Below are the band gap, mean nearest-neighbour distance and transverse speed of sound of 14 crystals that contain germanium. All values were calculated with PBEsol, using VASP 6.6.1.

```
crystal     structure  band gap (eV)  mean nearest-neighbour distance (Å)  transverse speed of sound (km/s)
Si3GeO8           R-3           2.87                                1.811                             6.245
SiGeSn2O8        Imm2           1.64                                1.862                             3.984
MgGeN2            R3m           0.20                                1.876                             4.021
HfGeO4           P2/c           3.57                                1.913                             2.807
HfGeSn2O8        P2/m           1.49                                1.995                             3.675
Co3NiSi3Ge         R3           0.00                                2.316                             3.756
Si7Ge            Amm2           0.38                                2.357                             4.697
Si2Ge        I4_1/amd           0.35                                2.371                             4.146
Nb2Co2SiGe      P-4m2           0.92                                2.422                             3.805
SiGe5           I-4m2           0.33                                2.429                             3.268
SrScGeH         P-6m2           0.00                                2.435                             2.697
ScNi2Ge2       I4/mmm           0.00                                2.440                             2.488
PtGe             Pnma           0.00                                2.487                             2.131
Ca3GeAs         Pm-3m           0.00                                2.941                             2.686
```

In the table, Si3GeO8 has the highest transverse speed of sound, at 6.245 km/s, and PtGe has the lowest transverse speed of sound, at 2.131 km/s. Crystals with a larger mean nearest-neighbour distance mostly have a lower transverse speed of sound. Si2Ge and HfGeO4 run against this tendency. Si2Ge has the larger mean nearest-neighbour distance, 2.371 Å against 1.913 Å, but its transverse speed of sound, 4.146 km/s, is higher than the 2.807 km/s of HfGeO4. Averaged over the 7 crystals that contain silicon, the transverse speed of sound is 4.272 km/s. Averaged over the others, it is 2.929 km/s.